The table lists the formation energy, volume per atom and density of 11 crystals that contain antimony, calculated with PBE+D3(BJ) in GPAW 26.7.0. The column of mean atomic mass depends only on the formula of each crystal, not on the calculations.

| crystal | structure | formation energy (eV/atom) | volume per atom (Å³) | density (g/cm³) | mean atomic mass (u) |
|---|---|---|---|---|---|
| BiSbTe3 | P2/m | -0.17 | 32.87 | 7.21 | 142.7 |
| BiSb7Te12 | R3m | -0.14 | 31.47 | 6.84 | 129.6 |
| BiSb3Te3Se2S | Cm | -0.22 | 28.94 | 6.58 | 114.7 |
| YSbTe4 | P-6m2 | -0.42 | 31.74 | 6.29 | 120.2 |
| Sb4Te2Se3S | Pm | -0.21 | 27.42 | 6.12 | 101.1 |
| Sb2Se3 | Pnma | -0.27 | 26.27 | 6.07 | 96.1 |
| In3Sb3Te4SeS4 | Cm | -0.34 | 26.56 | 5.95 | 95.2 |
| Sb2As2Te3S3 | C2/m | -0.14 | 25.36 | 5.71 | 87.2 |
| GaSb | zinc blende | -0.12 | 28.75 | 5.53 | 95.7 |
| Cu2SbCl | P3m1 | 0.01 | 21.95 | 5.38 | 71.1 |
| Sc2Sb2Te3S3 | C2/m | -0.87 | 25.86 | 5.22 | 81.2 |

The mean atomic mass and the density tend to increase together across the table. YSbTe4 departs from this tendency: its mean atomic mass is higher than that of BiSb3Te3Se2S (120.2 u against 114.7 u), yet its density is lower (6.29 g/cm³ against 6.58 g/cm³). Although its atoms are heavier, YSbTe4 is the less dense of the two because they occupy more space, with a volume per atom of 31.74 Å³ against 28.94 Å³ for BiSb3Te3Se2S.